Films that contain lithium: ionisation energy, mean nearest-neighbour distance and minimum direct gap

Here we collect calculated values of the ionisation energy, mean nearest-neighbour distance and minimum direct gap for 7 films that contain lithium. Every value comes from PBEsol calculations run in GPAW 26.7.0.

| crystal | crystal structure | film | ionisation energy (eV) | mean nearest-neighbour distance (Å) | minimum direct gap (eV) |
|---|---|---|---|---|---|
| LiBeAs(100) | P4/nmm | 11.2 Å | 4.162 | 2.375 | 1.59 |
| Na3LiS4(11-20) | P-6m2 | 6.5 Å | 4.165 | 2.401 | 1.22 |
| LiBC(11-20) | P6_3/mmc | 6.9 Å | 4.545 | 1.734 | 1.14 |
| NaLiY2Se4(010) | C2/m | 8.1 Å | 4.995 | 2.692 | 1.98 |
| LiI(110) | rock salt | 4.2 Å | 5.954 | 2.696 | 3.83 |
| LiNbS3(11-20) | R-3 | 6.1 Å | 6.424 | 2.328 | 1.00 |
| LiBr(001) | rock salt | 13.8 Å | 6.572 | 2.659 | 4.93 |

Of the crystals listed, LiBr(001) has the largest minimum direct gap (4.93 eV) and LiNbS3(11-20) the smallest (1.00 eV). There is a tendency, rather than a strict rule, for a larger minimum direct gap to accompany a larger mean nearest-neighbour distance. The trend does not hold for LiBeAs(100) and Na3LiS4(11-20). Although the minimum direct gap of LiBeAs(100) is larger (1.59 eV against 1.22 eV), its mean nearest-neighbour distance of 2.375 Å is smaller than the 2.401 Å of Na3LiS4(11-20).